Computed band gap and net spin moment per atom of crystals that contain oxygen

We calculated the band gap and net spin moment per atom of 8 crystals that contain oxygen with r2SCAN+rVV10 in the unnamed code, and the table collects the results. Before these calculations, the crystal structures had been relaxed with PBEsol.

```
crystal           band gap (eV)  net moment per atom (μB)
Sr3ZrOsO7 (I4mm)          0.000                       0.2
Ba3ZrOsO7 (I4mm)          0.000                       0.2
Ca3ZrOsO7 (I4mm)          0.000                       0.2
TiVO4 (P-42_1m)           0.000                       0.2
VNiAsO6 (Cc)              1.862                       0.2
MnNiC2O6 (R-3)            2.052                       0.3
Lu2Mn2O7 (Fd-3m)          1.903                       0.5
CrBiO3 (R32)              0.957                       0.6
```

Comparing any two crystals, the one with the larger net spin moment per atom usually has the larger band gap too. For CrBiO3 and MnNiC2O6, the net spin moment per atom is 0.6 μB and 0.3 μB, and the band gap is 0.957 eV and 2.052 eV. Here the crystal with the larger net spin moment per atom has the smaller band gap, against the tendency. Not all of these crystals have been made, and calculations like these cannot show whether they can be.